Calculated density of states near the Fermi level and Fermi velocity for crystals of two elements

In this example, FLEUR MaX-R8.1 and PBEsol were used to calculate the density of states near the Fermi level and Fermi velocity for 12 crystals of two elements, and the results are collected in the table below. One detail to keep in mind is that the crystal structures were relaxed with PBE before these calculations were made.

| crystal | DOS within 0.2 eV of the Fermi level (states/eV per atom) | mean Fermi velocity (×10⁵ m/s) |
|---|---|---|
| Li3In (Fm-3m) | 0.4 | 8.37 |
| NiSi (NiAs type) | 0.4 | 7.17 |
| VN (wurtzite) | 0.5 | 2.25 |
| Cu2Pt (P-3m1) | 0.4 | 7.96 |
| ZnCu (CsCl type) | 0.3 | 12.75 |
| PbC3 (P-4m2) | 0.4 | 6.51 |
| PtRu2 (Immm) | 0.8 | 4.86 |
| ReW (Cmmm) | 0.9 | 6.82 |
| TaSi2 (I4/mmm) | 0.3 | 7.58 |
| VO2 (fluorite) | 0.7 | 1.40 |
| GePb (zinc blende) | 0.2 | 8.12 |
| TaRu (P4/mmm) | 1.0 | 4.88 |

Next, compare density of states near the Fermi level and Fermi velocity. In this table, a higher density of states near the Fermi level usually goes along with a lower Fermi velocity. Not every pair follows it. Compare Li3In and TaSi2: the density of states near the Fermi level of Li3In is 0.4 states/eV per atom, that of TaSi2 is 0.3 states/eV per atom, but for the Fermi velocity we find 8.37 ×10⁵ m/s for Li3In and 7.58 ×10⁵ m/s for TaSi2, so the Fermi velocity of Li3In is higher. Looking down the column, ZnCu has the highest Fermi velocity in the table (12.75 ×10⁵ m/s), while VO2 has the lowest (1.40 ×10⁵ m/s).